# Calculated density of states near the Fermi level and work function of films that contain titanium

For each of 10 films that contain titanium, the table gives the density of states near the Fermi level and work function, computed with revPBE using the SIESTA code. The crystal structures had already been relaxed with PBE before these calculations were made.

```
crystal         crystal structure    film  DOS within 0.2 eV of the Fermi level (states/eV per atom)  work function (eV)
TiRuO4(010)                  Cmmm   6.7 Å                                                        0.5                 5.7
Ti2SiTe6(010)                C2/m   5.4 Å                                                        0.9                 4.6
TiTa2C3(10-10)              P-3m1  10.9 Å                                                        0.3                 4.0
TiAl2(010)                   Cmmm  18.2 Å                                                        0.5                 3.9
Ti3Sn(111)             Cu3Au type   9.6 Å                                                        1.4                 3.8
HfTi2C3(10-10)              P-3m1   5.5 Å                                                        0.7                 3.7
TiNbO4(100)                 I-4m2   5.9 Å                                                        0.3                 3.5
TiW4(0001)                   R-3m   9.2 Å                                                        0.8                 3.5
ZrTi7N4(010)                 Amm2   3.5 Å                                                        0.8                 3.0
HfTi2CN2(110)              I4/mmm   8.9 Å                                                        0.3                 2.7
```

Averaged over the 3 crystals that contain carbon, the density of states near the Fermi level is 0.4 states/eV per atom. For the others, it is 0.7 states/eV per atom. In this table, the density of states near the Fermi level does not rise or fall in any consistent way with the work function.